**Table of calculated lattice parameter a, lattice parameter b and density for crystals of space group Pca2_1 that contain nitrogen**

The table below lists the lattice parameter a, lattice parameter b and density of 6 crystals of space group Pca2_1 that contain nitrogen, calculated at the r2SCAN level with VASP 6.6.1. The mean atomic mass given in the table follows from the composition alone and does not depend on the calculations.

| crystal | a (Å) | b (Å) | mean atomic mass (u) | density (g/cm³) |
|---|---|---|---|---|
| AlBN2 | 4.8097 | 5.88 | 16 | 3.48 |
| BeSiN2 | 4.9829 | 5.88 | 16 | 3.15 |
| GaAlN2 | 5.4467 | 6.29 | 31 | 4.75 |
| InAlN2 | 5.6906 | 6.76 | 42 | 5.56 |
| ZnSnN2 | 5.8460 | 6.80 | 53 | 6.45 |
| ScAlN2 | 5.7071 | 7.00 | 25 | 3.49 |

Of all entries, ZnSnN2 shows the largest lattice parameter a, 5.8460 Å, and AlBN2 the smallest, 4.8097 Å. The lattice parameter a and the lattice parameter b tend to increase together, so that crystals whose lattice parameter a is larger mostly show a larger lattice parameter b. Not all pairs follow the trend. For ZnSnN2, the lattice parameter a is larger than for ScAlN2 (5.8460 Å against 5.7071 Å), while the lattice parameter b of ZnSnN2 (6.80 Å) is smaller than that of ScAlN2 (7.00 Å).